## Point defects in crystals that contain germanium: maximum gap near the Fermi level and maximum atomic spin moment

Calculated values of maximum gap near the Fermi level and maximum atomic spin moment are reported here for 9 point defects in crystals that contain germanium. All calculations used HSE06 as implemented in VASP. Prior to these calculations, all structures had been relaxed with r2SCAN.

```json
[
  {"crystal": "Zn4GeSnO8", "crystal structure": "F-43m", "defect": "Sn-on-Zn antisite, cell of 28 atoms", "max. gap near the Fermi level (eV)": 1.803, "max. spin moment of an atom (μB)": 0.00},
  {"crystal": "Ca3GeO", "crystal structure": "Pm-3m", "defect": "Cl-doped, cell of 40 atoms", "max. gap near the Fermi level (eV)": 0.267, "max. spin moment of an atom (μB)": 0.01},
  {"crystal": "Si3Ge", "crystal structure": "P3m1", "defect": "As-doped, cell of 36 atoms", "max. gap near the Fermi level (eV)": 0.702, "max. spin moment of an atom (μB)": 0.03},
  {"crystal": "ZnGeN2", "crystal structure": "R-3m", "defect": "Zn vacancy, cell of 27 atoms", "max. gap near the Fermi level (eV)": 2.052, "max. spin moment of an atom (μB)": 0.12},
  {"crystal": "CdCu2GeS4", "crystal structure": "Pmn2_1", "defect": "Br-doped, cell of 32 atoms", "max. gap near the Fermi level (eV)": 0.732, "max. spin moment of an atom (μB)": 0.25},
  {"crystal": "GeN2", "crystal structure": "Pa-3", "defect": "O-doped, cell of 24 atoms", "max. gap near the Fermi level (eV)": 2.082, "max. spin moment of an atom (μB)": 0.56},
  {"crystal": "Si2GeSnO8", "crystal structure": "Cmm2", "defect": "Si vacancy (site 2 of 2), cell of 23 atoms", "max. gap near the Fermi level (eV)": 2.735, "max. spin moment of an atom (μB)": 0.65},
  {"crystal": "Cu2GeO4", "crystal structure": "I4_1/amd", "defect": "S-doped, cell of 28 atoms", "max. gap near the Fermi level (eV)": 2.413, "max. spin moment of an atom (μB)": 0.74},
  {"crystal": "GeNi2O4", "crystal structure": "spinel", "defect": "Pd-doped, cell of 28 atoms", "max. gap near the Fermi level (eV)": 2.392, "max. spin moment of an atom (μB)": 1.72}
]
```

- Pd-doped GeNi2O4 has the largest maximum atomic spin moment, at 1.72 μB. The Sn-on-Zn antisite in Zn4GeSnO8 has the smallest, at 0.00 μB.
- Maximum gap near the Fermi level and maximum atomic spin moment tend to move together here. Crystals with a larger maximum gap near the Fermi level mostly show a larger maximum atomic spin moment.
- The Sn-on-Zn antisite in Zn4GeSnO8 and As-doped Si3Ge do not follow this tendency. The Sn-on-Zn antisite in Zn4GeSnO8 has the larger maximum gap near the Fermi level (1.803 eV against 0.702 eV), but its maximum atomic spin moment is smaller (0.00 μB against 0.03 μB).